# Films with (11-20) faces with their computed electron affinity, ionisation energy and minimum direct gap

Here you will find 11 films with (11-20) faces with their electron affinity, ionisation energy and minimum direct gap, each value calculated using HSE06 as implemented in the unnamed code. Be aware that the structures were not relaxed with the same method. The relaxation was done earlier with r2SCAN.

```
crystal             crystal structure    film  electron affinity (eV)  ionisation energy (eV)  minimum direct gap (eV)
ScInN2(11-20)                    R-3m  11.5 Å                   3.237                   4.529                      1.3
NaCoO2(11-20)                    R-3m   7.2 Å                   2.454                   4.744                      2.4
Si5C3(11-20)                     P3m1   6.3 Å                   4.623                   4.803                      0.3
SnPbSe2(11-20)                   R-3m   4.3 Å                   3.196                   5.026                      1.9
In4CdSb4S(11-20)                  R3m   9.1 Å                   3.619                   5.090                      1.5
MgZn2N2(11-20)                  P-3m1   8.3 Å                   4.027                   5.119                      1.1
GaInAs2(11-20)                    R3m  12.5 Å                   3.856                   5.259                      1.4
CaRu2O6(11-20)                  P-31m  10.4 Å                   4.968                   5.491                      0.5
HgGeS(11-20)                     P3m1   5.3 Å                   4.013                   5.706                      1.8
Hg3TeS2(11-20)                   P3m1   8.8 Å                   4.319                   5.753                      1.4
MgZn2Cd2Te5(11-20)                R3m   4.5 Å                   2.934                   6.012                      3.1
```

Looking down the table, you will see that a smaller electron affinity mostly comes with a larger minimum direct gap, although not in every case. Compare HgGeS(11-20) with ScInN2(11-20). The minimum direct gap is 1.8 eV for HgGeS(11-20) and 1.3 eV for ScInN2(11-20), so HgGeS(11-20) has the larger minimum direct gap. Even so, its electron affinity is larger: 4.013 eV against 3.237 eV. Of all entries, MgZn2Cd2Te5(11-20) has the largest minimum direct gap (3.1 eV) and Si5C3(11-20) has the smallest minimum direct gap (0.3 eV).